# Crystals of the CsCl type: lattice parameters a

Calculated values, LDA in the unnamed code: lattice parameters a for 8 crystals of the CsCl type, one row per crystal. The mean atomic mass is fixed by the formula, so it is not part of the calculated results.

```
crystal	a (Å)	mean atomic mass (u)
TlI	4.064	166
SrTe	3.965	108
NaCl	3.370	29
YRh	3.353	96
ScAg	3.339	76
KF	3.084	29
GaNi	2.842	64
LiH	2.447	4
```

The mean atomic mass and the lattice parameter a tend to rise together in this table, although a few rows break the pattern. One exception is ScAg: its mean atomic mass is higher than that of NaCl (76 u against 29 u), yet its lattice parameter a is smaller (3.339 Å against 3.370 Å). TlI has the largest lattice parameter a in the table (4.064 Å), and LiH has the smallest lattice parameter a (2.447 Å).